Calculated values of the density and volume per atom are reported for 6 crystals of space group R-3m. All calculations were performed with GPAW 26.7.0 at the PBE level.

```json
[
  {"crystal": "SnSiO4", "density (g/cm³)": 2.549, "volume per atom (Å³)": 22.9},
  {"crystal": "GaInP2", "density (g/cm³)": 5.335, "volume per atom (Å³)": 19.2},
  {"crystal": "Sn2SbBr", "density (g/cm³)": 5.674, "volume per atom (Å³)": 32.1},
  {"crystal": "Al2Cu5Ag", "density (g/cm³)": 7.405, "volume per atom (Å³)": 13.4},
  {"crystal": "InCd2Ag4Pd", "density (g/cm³)": 9.691, "volume per atom (Å³)": 18.8},
  {"crystal": "AgMo", "density (g/cm³)": 10.271, "volume per atom (Å³)": 16.5}
]
```

- Crystals with a larger volume per atom tend to show a lower density.
- An exception is provided by Sn2SbBr and SnSiO4: Sn2SbBr has the larger volume per atom (32.1 Å³ against 22.9 Å³), yet its density is higher (5.674 g/cm³ against 2.549 g/cm³).
- Heavier atoms on average (109.8 u against 35.1 u) explain why Sn2SbBr is denser than SnSiO4, in spite of the larger volume per atom of Sn2SbBr.
- The upper end of the volume per atom range is occupied by Sn2SbBr (32.1 Å³) and the lower end by Al2Cu5Ag (13.4 Å³).
- A mean volume per atom of 16.2 Å³ is found for the 3 crystals that contain silver, and of 24.7 Å³ for the others.

The volumes calculated with PBE are expected to be somewhat larger than in experiment, which makes the densities slightly too low.